Below are the densities of states near the Fermi level of 13 crystals that contain boron. The values come from LDA calculations done in CP2K, not from measurement. The relaxation of the structures was carried out with PBEsol, before the calculations reported here. Keep in mind that the mean atomic mass comes from the formula alone, not from the calculations.

| crystal | structure | DOS within 0.2 eV of the Fermi level (states/eV per atom) | mean atomic mass (u) |
|---|---|---|---|
| ZnPbB4 | Pmmm | 0.251 | 53 |
| Ti3Ga2Ni3B | Amm2 | 0.736 | 52 |
| Mn2B | I4/mcm | 0.821 | 40 |
| MoB2 | R-3m | 0.304 | 39 |
| ZnInB4 | Pmmm | 0.148 | 37 |
| Cr3B2 | P4/mbm | 0.769 | 36 |
| CoNiB2 | P2_1/m | 0.471 | 35 |
| FeB | I4_1/amd | 0.687 | 33 |
| VCr3B3C | Amm2 | 0.656 | 31 |
| Sc3CoB2C2 | Imm2 | 0.654 | 30 |
| V3B4 | Immm | 0.408 | 28 |
| MnCoB4 | Pmm2 | 0.270 | 26 |
| CrFeB4 | P-6m2 | 0.480 | 25 |

Mn2B has the highest density of states near the Fermi level in the table, 0.821 states/eV per atom, and ZnInB4 the lowest, 0.148 states/eV per atom. The density of states near the Fermi level does not follow the mean atomic mass in any clear way in this set. The mean atomic mass barely separates ZnPbB4 and Ti3Ga2Ni3B, at 53 u and 52 u. The density of states near the Fermi level does: 0.251 states/eV per atom against 0.736 states/eV per atom.

These results say nothing about whether every crystal listed can actually be made. Some of them exist only on paper.